### Calculated density, volume per atom and density of states near the Fermi level of crystals of space group P3m1

The table lists the density, volume per atom and density of states near the Fermi level of 9 crystals of space group P3m1. All values were calculated with LDA in VASP 6.6.1.

```
crystal       density (g/cm³)  volume per atom (Å³)  DOS within 0.2 eV of the Fermi level (states/eV per atom)
NbSiC2                    5.0                12.031                                                        0.3
CuSbS2                    5.0                20.771                                                        0.6
VMoC                      7.8                11.251                                                        0.5
VSiC2                     4.0                10.614                                                        0.2
NbCr2Al2MoC2              6.4                12.058                                                        0.6
NiCuRu2                  11.1                12.107                                                        1.0
TiTaNbC3                  9.4                10.491                                                        0.3
InCoCu                    9.9                13.211                                                        0.7
TiMo3C4                   7.0                11.421                                                        0.5
```

Of all crystals in the table, CuSbS2 has the largest volume per atom, at 20.771 Å³. The smallest volume per atom belongs to TiTaNbC3, at 10.491 Å³. Crystals with a larger volume per atom mostly have a higher density of states near the Fermi level as well. There are exceptions. Compare NbSiC2 with VMoC. The volume per atom is larger for NbSiC2 (12.031 Å³) than for VMoC (11.251 Å³). Still, the density of states near the Fermi level of NbSiC2 is lower, at 0.3 states/eV per atom against 0.5 states/eV per atom. If only the 6 crystals that contain carbon are counted, the mean volume per atom is 11.311 Å³. The other crystals give a mean of 15.363 Å³. For NbSiC2 and NiCuRu2, the volume per atom is nearly the same, 12.031 Å³ against 12.107 Å³. The density of states near the Fermi level differs clearly, 0.3 states/eV per atom against 1.0 states/eV per atom.

LDA usually gives volumes slightly smaller than measured. Densities are therefore slightly too high.